Calculated maximum zone-centre phonon frequency without LO shift, mean nearest-neighbour distance and Young's modulus of crystals of space group Pm

For 20 crystals of space group Pm, the table gives the maximum zone-centre phonon frequency without LO shift, mean nearest-neighbour distance and Young's modulus, all calculated in MACE at the MACE-MPA-0 level.

```
crystal      max. phonon at Γ, no LO shift (cm⁻¹)  mean nearest-neighbour distance (Å)  Young's modulus (GPa)
Ti2Nb2CN                                   535.61                                2.126                    237
Al4SbAs2P                                  382.20                                2.453                     89
CoNi6PtSi4                                 370.12                                2.324                    170
NiPdSi2                                    366.32                                2.345                    171
NiPtSi                                     411.42                                2.327                    139
Al4CoNiPt2                                 354.01                                2.466                    174
Ni4CuAg7Sn4                                186.40                                2.701                     56
Si5Ge5Pb2                                  368.77                                2.454                     69
HfTi2NiSi4                                 400.75                                2.437                    141
Mg2Hg2TeSe3                                236.92                                2.677                     38
NiPd5SiGe2                                 333.54                                2.456                     96
In4SbAs2P                                  281.14                                2.659                     52
Mg2GaIn2Hg                                 198.37                                2.967                     17
Zr3Si3N8                                   757.48                                1.835                     80
Mg4TeSe2S                                  294.98                                2.570                     43
CoPd3Si4                                   354.72                                2.368                    171
YAl3O6                                     778.06                                1.861                    138
Zr3NiSi4                                   390.78                                2.492                    143
NiPt7Si5Ge3                                362.11                                2.428                    158
Ti4CoNi3Si4                                395.03                                2.400                    217
```

- The highest maximum zone-centre phonon frequency without LO shift in the table belongs to YAl3O6, at 778.06 cm⁻¹, and the lowest maximum zone-centre phonon frequency without LO shift belongs to Ni4CuAg7Sn4, at 186.40 cm⁻¹.
- The mean nearest-neighbour distance and the maximum zone-centre phonon frequency without LO shift mostly move in opposite directions, so a larger mean nearest-neighbour distance usually means a lower maximum zone-centre phonon frequency without LO shift.
- Not every pair fits. The mean nearest-neighbour distance of Zr3NiSi4 is larger than that of CoPd3Si4 (2.492 Å against 2.368 Å), and still the maximum zone-centre phonon frequency without LO shift of Zr3NiSi4 is higher (390.78 cm⁻¹ against 354.72 cm⁻¹).
- HfTi2NiSi4 and CoNi6PtSi4 also go against the trend. HfTi2NiSi4 has the larger mean nearest-neighbour distance (2.437 Å against 2.324 Å), yet its maximum zone-centre phonon frequency without LO shift is higher (400.75 cm⁻¹ against 370.12 cm⁻¹).
- For the 3 crystals that contain magnesium, the mean maximum zone-centre phonon frequency without LO shift comes to 243.42 cm⁻¹. The remaining crystals average 413.44 cm⁻¹.